**Computed minimum direct gaps of crystals that contain gallium**

For 11 crystals that contain gallium, the table gives the minimum direct gaps that CP2K 2026.2 yields at the LDA level. The structures come from a prior relaxation with PBEsol. Unlike the other columns, the mean atomic mass depends only on the formula.

```
crystal,structure,minimum direct gap (eV),mean atomic mass (u)
AlGa3Sb4,Pmm2,0.22,90.4
AlGa2SbAs2,Pmn2_1,0.38,73.0
GaCuSeS,Cc,0.29,61.1
Al3Ga2In2P7,I-4m2,1.48,47.6
Y2GaInO6,R3,2.90,45.8
Sc2Ga2SbN5,I-4m2,0.76,42.1
Sc4AlGaIn2N8,Cm,0.95,38.6
ZnGa2O4,spinel,2.68,38.4
Al3Ga2InN6,P3m1,1.26,34.9
AlGa3O6,R32,3.40,33.2
Sc2AlGa2N5,I-4m2,2.21,32.6
```

The table places AlGa3O6 at the top in minimum direct gap, with 3.40 eV, and AlGa3Sb4 at the bottom, with 0.22 eV. A higher mean atomic mass tends to go with a smaller minimum direct gap in this set. An exception is Y2GaInO6, whose mean atomic mass of 45.8 u is higher than that of Al3Ga2InN6 (34.9 u), while its minimum direct gap, 2.90 eV, is larger than that of Al3Ga2InN6, 1.26 eV. For the 3 crystals that contain oxygen, the mean minimum direct gap is 2.99 eV, while the remaining crystals average 0.94 eV. Sc4AlGaIn2N8 and ZnGa2O4 have nearly the same mean atomic mass (38.6 u and 38.4 u) but clearly different values of the minimum direct gap (0.95 eV and 2.68 eV). Such calculations cannot settle whether each crystal here can be made, and a few of them exist only on paper.